Results for films that contain chromium: surface energy, work function, mean nearest-neighbour distance and maximum atomic spin moment

The table lists surface energy, work function, mean nearest-neighbour distance and maximum atomic spin moment for 14 films that contain chromium. We compute all values with PBEsol in Quantum ESPRESSO 7.5.

```
crystal          crystal structure   film  surface energy (J/m²)  work function (eV)  mean nearest-neighbour distance (Å)  max. spin moment of an atom (μB)
CrAu3(111)              Cu3Au type  7.0 Å                  1.136                 4.9                               2.8296                               3.8
TiCrSb2(11-20)               P-3m1  8.1 Å                  1.362                 4.4                               2.6800                               3.1
Cr2SbTe(11-20)               P-6m2  4.0 Å                  0.683                 4.5                               2.6616                               3.1
NaCrSe2(11-20)                R-3m  5.6 Å                  0.762                 4.0                               2.5594                               2.9
Mn2CrSe3(100)                 Immm  5.6 Å                  0.864                 4.0                               2.5211                               3.9
CrCuS2(11-20)                  R3m  5.2 Å                  0.778                 5.0                               2.2307                               2.7
Zr2Ti2CrN5(010)               Immm  4.4 Å                  1.409                 2.9                               2.0897                               2.2
HfTiCrN3(110)                 I4mm  4.3 Å                  1.409                 2.7                               2.0289                               1.4
TiCrN2(110)                 P4/mmm  8.3 Å                  1.385                 3.4                               2.0158                               2.2
CrF2(001)                   P2_1/c  4.7 Å                  0.777                 4.9                               1.9595                               3.0
CrPbO4(010)                   Cmmm  6.7 Å                  0.477                 5.9                               1.9468                               1.6
TaCrO4(010)                   Cmmm  9.8 Å                  0.711                 5.4                               1.9368                               2.3
CrN(11-20)                P6_3/mmc  5.3 Å                  2.784                 4.5                               1.8842                               1.0
Li2CrF6(100)              P4_2/mnm  4.6 Å                  0.838                 7.5                               1.7498                               1.5
```

Mn2CrSe3(100) has the largest maximum atomic spin moment in the table, at 3.9 μB, and CrN(11-20) the smallest, at 1.0 μB. The maximum atomic spin moment and the mean nearest-neighbour distance tend to rise together here: a larger maximum atomic spin moment usually comes with a larger mean nearest-neighbour distance. Compare TaCrO4(010) with HfTiCrN3(110): the maximum atomic spin moment of TaCrO4(010) is larger (2.3 μB against 1.4 μB), and still its mean nearest-neighbour distance is smaller, at 1.9368 Å against 2.0289 Å. The comparison of CrF2(001) with Zr2Ti2CrN5(010) yields a further exception. Here CrF2(001) shows the larger maximum atomic spin moment, 3.0 μB against 2.2 μB for Zr2Ti2CrN5(010), and still its mean nearest-neighbour distance is smaller, namely 1.9595 Å rather than 2.0897 Å. The 4 crystals that contain nitrogen have a mean maximum atomic spin moment of 1.7 μB. The others average 2.8 μB.